## Computed formation energy and volume per atom for crystals that contain ruthenium

Using SevenNet 0.13.0, the formation energy and volume per atom of 11 crystals that contain ruthenium were calculated with SevenNet-0. The results are tabulated below. The mean atomic mass is not a calculated result. It follows directly from the chemical formula.

| crystal | formation energy (eV/atom) | volume per atom (Å³) | mean atomic mass (u) |
|---|---|---|---|
| RhRu (CsCl type) | 0.133 | 14.04 | 102.0 |
| NbRu (R-3m) | -0.053 | 16.27 | 97.0 |
| Ni2Pt4IrRuSi8 (Cm) | -0.653 | 14.27 | 88.5 |
| NbMnRu2 (Heusler) | -0.191 | 15.01 | 87.5 |
| RuGe (P2_13) | -0.350 | 14.69 | 86.8 |
| Co7Rh3Ru2 (P321) | 0.100 | 12.30 | 77.0 |
| AlCoRu2 (P-3m1) | -0.068 | 12.99 | 72.0 |
| CoPtRu2Si4 (Pm) | -0.651 | 13.50 | 71.1 |
| Ba2TiRuO6 (Amm2) | -2.458 | 13.35 | 52.0 |
| Al4Co3Ru (P4/mmm) | -0.661 | 12.19 | 48.2 |
| Co3RuSi8 (R-3m) | -0.450 | 13.42 | 41.9 |

The largest volume per atom in the table is found for NbRu (16.27 Å³), the smallest for Al4Co3Ru (12.19 Å³). Where the mean atomic mass is higher, the volume per atom is usually larger too. Not all crystals follow this pattern. For RhRu, the mean atomic mass is 102.0 u and thus higher than the 87.5 u of NbMnRu2, while the volume per atom of RhRu (14.04 Å³) is smaller than that of NbMnRu2 (15.01 Å³). A second departure is seen between Co7Rh3Ru2 and Co3RuSi8. The mean atomic mass is higher for Co7Rh3Ru2 (77.0 u) than for Co3RuSi8 (41.9 u), whereas the volume per atom is smaller for Co7Rh3Ru2 (12.30 Å³) than for Co3RuSi8 (13.42 Å³). The mean volume per atom is 12.88 Å³ for the 5 crystals that contain cobalt and 14.61 Å³ for all others.